Summary of volume per atom and density across crystals of space group Cm

Entries: 11 crystals of space group Cm. Columns: volume per atom and density, as calculated with PET-OMat-S in UPET.

```
crystal        volume per atom (Å³)  density (g/cm³)
Ta2VW3C6                       10.7            13.45
TiTa2Co8Ir                     12.2            12.13
Au3SiSn3                       23.4             9.87
HfFe5Ge2Sn2                    16.1             8.66
Au4AsP5                        19.9             8.49
Zr2HfTi4TaSi8                  15.9             6.24
Ge5C7                          12.8             4.85
MgZn3O4                        12.4             4.78
Al2GaInSb4                     31.6             4.76
Si5GeSn4                       26.3             4.34
Al5GaSb6                       30.2             4.28
```

The volume per atom is largest for Al2GaInSb4 and smallest for Ta2VW3C6, at 31.6 Å³ and 10.7 Å³. In most cases a higher density comes with a smaller volume per atom. The comparison between Au3SiSn3 and MgZn3O4 breaks the pattern. The density is 9.87 g/cm³ for Au3SiSn3 and 4.78 g/cm³ for MgZn3O4, but the volume per atom of Au3SiSn3, 23.4 Å³, is larger than the 12.4 Å³ found for MgZn3O4. Au3SiSn3 is denser than MgZn3O4 despite its larger volume per atom. The cause is the mean atomic mass, 139.3 u for Au3SiSn3 and 35.6 u for MgZn3O4, as density depends only on mass and volume per atom.